Computed elastic constant C11 and density: crystals of two elements

For this exercise we took 16 crystals of two elements and calculated their elastic constant C11 and density with PET-MAD-S 1.6, using UPET. The results are in the table.

```
crystal              C11 (GPa)  density (g/cm³)
SO3 (R-3c)              447.41             4.36
LiLu (CsCl type)         73.34             6.73
Ge3Sb4 (P6_3/m)          38.02             4.92
GaP (rock salt)         182.15             5.01
MgRh (CsCl type)        190.60             7.18
AgTe (zinc blende)       48.51             6.39
Ge7C (P3m1)             139.56             5.38
TaP (I4_1md)            298.73            11.22
YPt2 (cubic Laves)      222.32            14.28
NaAu2 (cubic Laves)      99.37            11.37
Nb7V (I4/mmm)           136.60             8.24
Li2La (P6/mmm)           29.69             3.19
CaHg5 (F-43m)            33.63            10.79
Ba5Al9 (R-3m)            74.43             3.97
ScAg (CsCl type)        107.79             6.33
MgO (wurtzite)          196.30             2.84
```

We also compared the density with the elastic constant C11, but in this table the two showed no clear relation. Two crystals with nearly equal density were TaP and NaAu2 (11.22 g/cm³ and 11.37 g/cm³). Even so, the elastic constant C11 of TaP was 298.73 GPa and that of NaAu2 was 99.37 GPa. Of all the crystals, YPt2 had the highest density (14.28 g/cm³), while MgO had the lowest (2.84 g/cm³).